# Calculated gap between filled and empty levels and maximum atomic spin moment for point defects in crystals that contain iodine

We used VASP with HSE06 to calculate the gap between filled and empty levels and maximum atomic spin moment of 14 point defects in crystals that contain iodine, and the table summarizes what came out. The geometries used here come from earlier relaxations with PBEsol.

| crystal | crystal structure | defect | gap between filled and empty levels (eV) | max. spin moment of an atom (μB) |
|---|---|---|---|---|
| RbKIBr | P4/mmm | I vacancy, cell of 31 atoms | 0.50 | 0.01 |
| MgI2 | – | Mg-on-I antisite, sheet, cell of 36 atoms | 1.35 | 0.09 |
| PtI2 | P-1 | Au-doped, cell of 36 atoms | 0.53 | 0.19 |
| AsI3 | – | Ge-doped, sheet, cell of 32 atoms | 0.64 | 0.19 |
| Na3Ca2LiI2N2 | Fmmm | Sb-doped, cell of 30 atoms | 1.18 | 0.22 |
| Na6ICl5 | Cmmm | Na vacancy (site 1 of 4), cell of 23 atoms | 0.00 | 0.25 |
| PbI2 | – | Tl-doped, sheet, cell of 36 atoms | 0.65 | 0.26 |
| Rb2PtI6 | Fm-3m | I vacancy, cell of 35 atoms | 0.56 | 0.37 |
| Cs2Mg2I3Br3 | Pm | 11.1% Te | 1.49 | 0.42 |
| Cs2IBr | P4/mmm | Te-doped, cell of 32 atoms | 1.25 | 0.46 |
| CsRbIBr | P4/mmm | 25% Te | 1.16 | 0.47 |
| CdI2 | – | 4.17% S, sheet | 1.18 | 0.48 |
| Ba2SbI | P3m1 | Sb-on-I antisite, cell of 36 atoms | 0.54 | 0.57 |
| Cs2ZrI6 | Fm-3m | 25% Ba | 0.20 | 0.59 |

Sorting the crystals by gap between filled and empty levels gives no clear ordering of the maximum atomic spin moment. For the 4 crystals that contain caesium, the mean maximum atomic spin moment comes to 0.48 μB, and for the rest it comes to 0.26 μB.